The table summarizes r2SCAN results from the unnamed code for the volume per atom and formation energy of 16 crystals of space group C2/m.

| crystal | volume per atom (Å³) | formation energy (eV/atom) |
|---|---|---|
| NaLiGa8 | 19.08 | -0.167 |
| Cd4PbTe5 | 29.31 | -0.430 |
| W2S5O | 27.04 | -0.510 |
| KTl2Bi3S6 | 27.30 | -0.658 |
| Cd4PbSe5 | 24.13 | -0.667 |
| ZrHfCo4Si4 | 13.17 | -0.731 |
| TiMo2SnS8 | 20.58 | -0.796 |
| HfTi5W2C8 | 10.46 | -0.802 |
| SrCaZn4P4 | 19.77 | -0.835 |
| Y2C3N6 | 12.75 | -0.973 |
| Zr2CN | 12.57 | -1.561 |
| Y2Sc3GaN6 | 12.21 | -1.688 |
| Sc4AlN5 | 10.80 | -1.973 |
| WSiGe2O8 | 9.42 | -2.011 |
| Ba2Sn3O8 | 16.21 | -2.281 |
| Si3SnO8 | 8.76 | -2.526 |

Looking down the table, the crystals with a higher formation energy mostly show a larger volume per atom as well. Not every crystal follows this pattern. Compare HfTi5W2C8 and Ba2Sn3O8, whose formation energy values are -0.802 eV/atom and -2.281 eV/atom, respectively. Although the formation energy of HfTi5W2C8 is higher, its volume per atom (10.46 Å³) is smaller than that of Ba2Sn3O8 (16.21 Å³). A similar case is NaLiGa8 compared with KTl2Bi3S6. Although the formation energy of NaLiGa8 is higher (-0.167 eV/atom versus -0.658 eV/atom), its volume per atom is smaller, at 19.08 Å³ compared with 27.30 Å³. Of all entries, NaLiGa8 shows the highest formation energy, -0.167 eV/atom, and Si3SnO8 the lowest, -2.526 eV/atom. Splitting the table helps here: the 4 crystals that contain oxygen average -1.832 eV/atom in formation energy, the remaining ones -0.940 eV/atom.